Density of states near the Fermi level and maximum atomic spin moment of films with (0001) faces

We calculated the density of states near the Fermi level and maximum atomic spin moment of 14 films with (0001) faces with LDA, running the calculations in Quantum ESPRESSO. The table gathers the results. The geometry of each crystal comes from an earlier relaxation with PBEsol, a separate method.

| crystal | crystal structure | film | DOS within 0.2 eV of the Fermi level (states/eV per atom) | max. spin moment of an atom (μB) |
|---|---|---|---|---|
| Fe2O3(0001) | R-3c | 6.6 Å | 0.86 | 3.0 |
| FeRh(0001) | – | 9 Å, Fe at the surface | 1.65 | 2.7 |
| FeRu2(0001) | – | 13 Å, Fe at the surface | 1.38 | 2.5 |
| FeCoNi(0001) | – | 12 Å, Fe at the surface | 1.43 | 2.3 |
| CoNiPt(0001) | – | 12 Å, Pt at the surface | 1.14 | 1.8 |
| Co2Cu3(0001) | – | 10 Å, Co at the surface | 0.96 | 1.8 |
| CoNi2(0001) | CdI2 type | 18.0 Å | 1.27 | 1.8 |
| Co2Ni(0001) | CdI2 type | 6.0 Å | 1.36 | 1.7 |
| Co(0001) | – | 10 Å, Co at the surface | 0.96 | 1.7 |
| Co3Ir2(0001) | – | 10 Å, Ir at the surface | 1.13 | 1.7 |
| CoNiCu(0001) | – | 12 Å, Cu at the surface | 1.04 | 1.6 |
| VSi2(0001) | – | 8 Å, V at the surface | 0.90 | 0.4 |
| Ti6SnPb(0001) | – | 10 Å, Sn at the surface | 1.52 | 0.2 |
| HfTi6In(0001) | – | 9 Å, In at the surface | 1.62 | 0.0 |

For maximum atomic spin moment and density of states near the Fermi level, this table shows no clear relation. For density of states near the Fermi level, the table runs from 0.86 states/eV per atom for Fe2O3(0001) up to 1.65 states/eV per atom for FeRh(0001).